Data set on point defects in crystals that contain zirconium: distance to the site's neighbours, change in volume per atom and substitution energy

Listed below are 7 point defects in crystals that contain zirconium and their distance to the site's neighbours, change in volume per atom and substitution energy, each computed in VASP with PBE.

| crystal | crystal structure | defect | mean distance to neighbours (Å) | change in volume (%) | substitution energy (eV) |
|---|---|---|---|---|---|
| Zr2HfCN2 | I4mm | Mo-doped, cell of 30 atoms | 2.329 | −0.81 | 2.89 |
| ZrTi2VC4 | Pmmm | Mn-doped, cell of 32 atoms | 2.142 | −0.11 | 1.67 |
| ZrTiN2 | Amm2 | Mo-doped, cell of 24 atoms | 2.268 | 0.27 | 2.77 |
| ZrTi3O8 | C222 | N-doped, cell of 36 atoms | 2.079 | 0.37 | 5.02 |
| Mg4ZrN4 | P-43m | Na-doped, cell of 36 atoms | 2.256 | 1.02 | 2.49 |
| Zr3HfO8 | Amm2 | Y-doped, cell of 24 atoms | 2.286 | 1.98 | 2.02 |
| ZrSiC2 | P3m1 | Bi-doped, cell of 36 atoms | 2.321 | 3.18 | 3.02 |

The smallest distance to the site's neighbours was calculated for N-doped ZrTi3O8, 2.079 Å, whereas Mo-doped Zr2HfCN2 reaches the largest distance to the site's neighbours in the set, 2.329 Å. When the substitution energy is compared with the distance to the site's neighbours across the table, no systematic trend emerges. Averaged over the 3 crystals that contain titanium, the distance to the site's neighbours is 2.163 Å. For the remaining crystals the mean is 2.298 Å.